**Crystals of space group Cm: Debye temperature, Young's modulus and density**

Here are Debye temperature, Young's modulus and density for 16 crystals of space group Cm. None of these are measured. They were calculated with PET-OMAD-S in UPET.

| crystal | elastic Debye temperature (K) | Young's modulus (GPa) | density (g/cm³) |
|---|---|---|---|
| GaIn4Sb3P2 | 221.1 | 59.3 | 5.414 |
| Si5Ge3Sn4 | 268.5 | 64.7 | 4.213 |
| GaB4As5 | 528.4 | 203.9 | 5.359 |
| Zn5CdTe3Se3 | 226.9 | 60.2 | 5.619 |
| YSc4InN6 | 697.0 | 310.2 | 5.438 |
| Si4GeSnC6 | 809.3 | 336.6 | 4.535 |
| Si3GeSnPb3 | 186.9 | 50.2 | 6.388 |
| TaSi2Ge2C | 286.2 | 85.0 | 6.479 |
| In6SbAs3P2 | 234.7 | 64.6 | 5.386 |
| Si5SnC6 | 870.9 | 346.1 | 4.091 |
| CsRb3Pd2C4 | 201.6 | 35.1 | 4.090 |
| Sc2AlGaB2N6 | 665.9 | 194.9 | 3.971 |
| Mg4IBr7 | 230.9 | 43.9 | 4.054 |
| AlGa4Sb4As | 258.7 | 73.6 | 5.261 |
| Zn5CdTe2Se3S | 240.1 | 62.7 | 5.431 |
| ZnCd3TeSe2S | 196.7 | 46.4 | 5.513 |

Compare Young's modulus and Debye temperature. In most cases, the crystal with the higher Young's modulus also has the higher Debye temperature. Compare GaIn4Sb3P2 with Mg4IBr7. GaIn4Sb3P2 has the higher Young's modulus: 59.3 GPa against 43.9 GPa. Its Debye temperature is lower, though: 221.1 K against 230.9 K. Si5SnC6 has the highest Young's modulus, at 346.1 GPa. CsRb3Pd2C4 has the lowest, at 35.1 GPa.